### Crystals of space group P-62m that contain arsenic: lattice parameter a and density of states near the Fermi level

Below are 10 crystals of space group P-62m that contain arsenic. Their lattice parameter a and density of states near the Fermi level were calculated using PBEsol as implemented in VASP.

```json
[
  {"crystal": "FeNiAs", "a (Å)": 5.955, "DOS within 0.2 eV of the Fermi level (states/eV per atom)": 0.8},
  {"crystal": "CrNiAs", "a (Å)": 6.092, "DOS within 0.2 eV of the Fermi level (states/eV per atom)": 0.6},
  {"crystal": "MnFeAs", "a (Å)": 6.208, "DOS within 0.2 eV of the Fermi level (states/eV per atom)": 0.6},
  {"crystal": "CoRhAs", "a (Å)": 6.286, "DOS within 0.2 eV of the Fermi level (states/eV per atom)": 1.2},
  {"crystal": "MnRuAs", "a (Å)": 6.454, "DOS within 0.2 eV of the Fermi level (states/eV per atom)": 0.5},
  {"crystal": "CuRhAs", "a (Å)": 6.461, "DOS within 0.2 eV of the Fermi level (states/eV per atom)": 0.5},
  {"crystal": "ScIrAs", "a (Å)": 6.485, "DOS within 0.2 eV of the Fermi level (states/eV per atom)": 0.6},
  {"crystal": "Pd2As", "a (Å)": 6.675, "DOS within 0.2 eV of the Fermi level (states/eV per atom)": 0.6},
  {"crystal": "Hf3As2S3", "a (Å)": 7.095, "DOS within 0.2 eV of the Fermi level (states/eV per atom)": 0.2},
  {"crystal": "CoAuAs", "a (Å)": 7.224, "DOS within 0.2 eV of the Fermi level (states/eV per atom)": 1.0}
]
```

The largest lattice parameter a belongs to CoAuAs (7.224 Å), the smallest lattice parameter a to FeNiAs (5.955 Å). In this table there is no clear relation between lattice parameter a and density of states near the Fermi level.